# Debye temperature, maximum zone-centre phonon frequency without LO shift and minimum optical phonon frequency calculated for crystals that contain strontium

For 15 crystals that contain strontium, the Debye temperature, maximum zone-centre phonon frequency without LO shift and minimum optical phonon frequency were obtained from PET-OMAD-S calculations in UPET 0.3.1 and are collected in the following table.

| crystal | elastic Debye temperature (K) | max. phonon at Γ, no LO shift (cm⁻¹) | min. optical phonon at Γ (cm⁻¹) |
|---|---|---|---|
| SrAl4 (I4/mmm) | 255.1 | 361 | 65.33 |
| SrCuPdGe2 (I-4m2) | 282.8 | 214 | 53.07 |
| SrZrAl2Ge2 (Imm2) | 295.4 | 435 | 34.77 |
| Sr4IBr7 (Cm) | 120.2 | 154 | 11.81 |
| SrGa2H2 (P-3m1) | 360.9 | 1314 | 101.07 |
| SrMgCuSb2 (P3m1) | 182.8 | 273 | 58.24 |
| SrClF (P4/nmm) | 312.2 | 305 | 104.45 |
| SrHg2As2 (P-3m1) | 167.9 | 148 | 40.63 |
| Sr6BiPN2 (Fm-3m) | 323.0 | 429 | −48.84 |
| SrAl2H2 (P-3m1) | 443.9 | 1278 | 138.34 |
| SrAu2Si2 (I4/mmm) | 268.4 | 387 | 56.55 |
| SrMg2Si2 (P-3m1) | 254.7 | 268 | 125.35 |
| SrHfSb2Te2 (P4mm) | 196.8 | 151 | 52.53 |
| SrCaSbI (Pmmm) | 205.1 | 164 | 43.81 |
| Sr2HN (R-3m) | 411.5 | 715 | 120.56 |

The highest Debye temperature in the table is found for SrAl2H2 (443.9 K), and the lowest for Sr4IBr7 (120.2 K). In most cases, the Debye temperature is higher where the maximum zone-centre phonon frequency without LO shift is higher.

This tendency does not hold for SrAl4 and SrCuPdGe2. Although SrAl4 has the higher maximum zone-centre phonon frequency without LO shift of the two (361 cm⁻¹ against 214 cm⁻¹), its Debye temperature, 255.1 K, is lower than that of SrCuPdGe2, 282.8 K. A further exception is found for SrMgCuSb2 and SrCaSbI. Although the maximum zone-centre phonon frequency without LO shift of SrMgCuSb2 is higher (273 cm⁻¹ against 164 cm⁻¹), its Debye temperature is lower (182.8 K against 205.1 K). When the crystals are grouped, the 3 that contain hydrogen show a mean Debye temperature of 405.4 K, while the remainder show 238.7 K.

Imaginary phonon frequencies are listed in the table as negative values. Their presence indicates that the structure is not stable in this form.